Calculated c-axis Drude plasma energy and transverse speed of sound for crystals of space group P4/mmm that contain oxygen

This table covers c-axis Drude plasma energy and transverse speed of sound for 6 crystals of space group P4/mmm that contain oxygen. The numbers come from calculations. They were run in the unnamed plane-wave code with PBEsol.

| crystal | c-axis Drude plasma energy (eV) | transverse speed of sound (km/s) |
|---|---|---|
| Zr2Hf2O | 4.90 | 2.68 |
| SrAgO2 | 0.75 | 2.85 |
| Y2Sc2O | 3.66 | 3.21 |
| ZrHfCO | 7.08 | 3.61 |
| CaCuO2 | 0.61 | 3.81 |
| HfTiCO | 5.51 | 3.98 |

The c-axis Drude plasma energy and the transverse speed of sound show no clear relation in this table.